The table below lists the band gaps of 9 crystals of space group Fm-3m that contain iodine, calculated with PBEsol in FLEUR MaX-R8.1. The crystal structures had been relaxed with r2SCAN before these calculations. The mean atomic mass in the table was taken from the formula, not calculated.

| crystal | mean atomic mass (u) | band gap (eV) |
|---|---|---|
| Na2PtI6 | 111.4 | 0.2 |
| K2PtI6 | 115.0 | 0.3 |
| Rb2PtI6 | 125.3 | 0.4 |
| Cs2PtI6 | 135.8 | 0.5 |
| Rb2TeI6 | 117.8 | 1.2 |
| Cs2KInI6 | 118.1 | 1.2 |
| LaI3 | 129.9 | 1.3 |
| Cs2TeI6 | 128.3 | 1.3 |
| Cs2HfI6 | 134.0 | 2.1 |

Of the crystals in the table, Cs2HfI6 had the largest band gap (2.1 eV) and Na2PtI6 the smallest band gap (0.2 eV). There was a general trend in the table for the mean atomic mass to be higher when the band gap was larger. An exception to this was found in Cs2TeI6 compared with Cs2PtI6: 1.3 eV against 0.5 eV for the band gap, which is larger for Cs2TeI6, but 128.3 u against 135.8 u for the mean atomic mass, which is lower for Cs2TeI6. Replacing one element by heavier members of its group gave the series Na2PtI6 0.2 eV, K2PtI6 0.3 eV, Rb2PtI6 0.4 eV, Cs2PtI6 0.5 eV. The band gap increased at each step. We split the table into the 4 crystals that contain platinum and the rest. Their mean band gaps were 0.3 eV and 1.4 eV. Calculated with PBEsol, band gaps are usually below the measured ones.